For 11 oxygen interstitials in crystals that contain tellurium, maximum shift of a host atom and gap between filled and empty levels were calculated with rev-vdW-DF2 using VASP and are tabulated below.

```
crystal	crystal structure	defect	max. shift of a host atom (Å)	gap between filled and empty levels (eV)
Sc2Ge2Te5	P-3m1	O interstitial, cell of 37 atoms	1.265	0.000
Ge2Sb2Te5	P-3m1	O interstitial, cell of 37 atoms	0.662	0.470
GeBi2Te4	R-3m	O interstitial, cell of 29 atoms	0.605	0.623
GeSb2Te4	R3m	O interstitial, cell of 29 atoms	0.526	0.189
SnSb2Te4	R-3m	O interstitial, cell of 29 atoms	0.525	0.212
GeSb4Te7	P-3m1	O interstitial, cell of 37 atoms	0.497	0.142
HgGeSb2Te5	P3m1	O interstitial, cell of 37 atoms	0.450	0.000
Te	P3_221	O interstitial, cell of 28 atoms	0.422	0.069
MoTeSe	P-3m1	O interstitial, cell of 25 atoms	0.378	0.145
Mo2Te3Se	P-3m1	O interstitial, cell of 37 atoms	0.125	0.130
MoTe2	P6_3/mmc	O interstitial, cell of 25 atoms	0.092	0.420
```

The gap between filled and empty levels does not follow the maximum shift of a host atom in any clear way here.